Results for nickel vacancies: outward shift of the neighbours, density of states near the Fermi level, maximum shift of a host atom and defect formation energy

Below are calculated values of outward shift of the neighbours, density of states near the Fermi level, maximum shift of a host atom and defect formation energy for 9 nickel vacancies. All calculations used r2SCAN in VASP.

| crystal | crystal structure | defect | mean outward shift of neighbours (Å) | DOS within 0.4 eV of the Fermi level (states/eV per atom) | max. shift of a host atom (Å) | defect formation energy (eV) |
|---|---|---|---|---|---|---|
| CoNiSi4 | R-3m | Ni vacancy, cell of 23 atoms | -0.054 | 0.225 | 0.07 | 2.98 |
| CoNi3Si8 | Pmmm | Ni vacancy (site 1 of 2), cell of 23 atoms | -0.110 | 0.213 | 0.14 | 2.75 |
| Co2NiS4 | spinel | Ni vacancy, cell of 27 atoms | 0.026 | 0.562 | 0.03 | 1.78 |
| HfAlNi | P-62m | Ni vacancy (6-fold site), cell of 26 atoms | -0.186 | 0.467 | 0.26 | 1.71 |
| Ni | fcc | Ni vacancy, cell of 26 atoms | -0.028 | 1.151 | 0.03 | 1.55 |
| NiSi2 | fluorite | Ni vacancy, cell of 23 atoms | -0.077 | 0.251 | 0.15 | 1.45 |
| FeNiPt2 | P4/mmm | Ni vacancy, cell of 31 atoms | -0.016 | 0.637 | 0.04 | 1.38 |
| Al5Ni4Cu | P4/m | Ni vacancy, cell of 29 atoms | -0.053 | 0.340 | 0.07 | 1.14 |
| NiAs | NiAs type | Ni vacancy, cell of 31 atoms | -0.037 | 0.504 | 0.13 | 0.77 |

As a rule, the maximum shift of a host atom is smaller for the crystals whose outward shift of the neighbours is larger. One exception is the Ni vacancy in NiAs against the Ni vacancy in CoNiSi4: the Ni vacancy in NiAs has the larger outward shift of the neighbours (-0.037 Å against -0.054 Å), yet its maximum shift of a host atom is larger (0.13 Å against 0.07 Å). Of all entries, the Ni vacancy in Co2NiS4 has the largest outward shift of the neighbours (0.026 Å). The smallest belongs to the Ni vacancy in HfAlNi (-0.186 Å).